Listed here are formation energy and mean nearest-neighbour distance for 13 crystals of four elements. They were obtained from calculations with CP2K at the revPBE+D3(BJ) level. The mean atomic mass is not a calculated quantity. It follows directly from the chemical formula.

| crystal | structure | formation energy (eV/atom) | mean atomic mass (u) | mean nearest-neighbour distance (Å) |
|---|---|---|---|---|
| Cs2LiSbBr6 | P4/mmm | −1.50 | 87 | 2.9441 |
| Rb2InAgBr6 | Fm-3m | −1.38 | 87 | 2.9513 |
| Zn5CdSeS5 | P3m1 | −0.83 | 57 | 2.3436 |
| Al2InAsP2 | P3m1 | −0.33 | 51 | 2.4050 |
| Ga4InAs3P2 | R3m | −0.29 | 68 | 2.4113 |
| BiSbTe2Se | R3m | −0.25 | 133 | 3.0082 |
| Al6GaSb2As5 | R3m | −0.25 | 61 | 2.4648 |
| GaIn2Sb2P | Cm | −0.08 | 96 | 2.5268 |
| GaIn6Sb2As5 | R3m | −0.08 | 98 | 2.6429 |
| GaIn2Sb2As | Cm | −0.08 | 103 | 2.5911 |
| GeSnAsP | Cm | −0.02 | 74 | 2.5372 |
| Al3Sb3As4N2 | P3m1 | 0.15 | 64 | 2.3239 |
| In3SbPN | P3m1 | 0.18 | 85 | 2.4122 |

At the upper end of the mean nearest-neighbour distance range is BiSbTe2Se with 3.0082 Å. At the lower end is Al3Sb3As4N2 with 2.3239 Å. Crystals with a larger mean nearest-neighbour distance tend to have a higher mean atomic mass as well, though not in every case. A counterexample is Rb2InAgBr6 against GaIn2Sb2As: its mean nearest-neighbour distance is larger (2.9513 Å against 2.5911 Å), but its mean atomic mass of 87 u is lower than the 103 u of GaIn2Sb2As. Al2InAsP2 and In3SbPN have nearly the same mean nearest-neighbour distance (2.4050 Å and 2.4122 Å) but clearly different mean atomic masses (51 u and 85 u).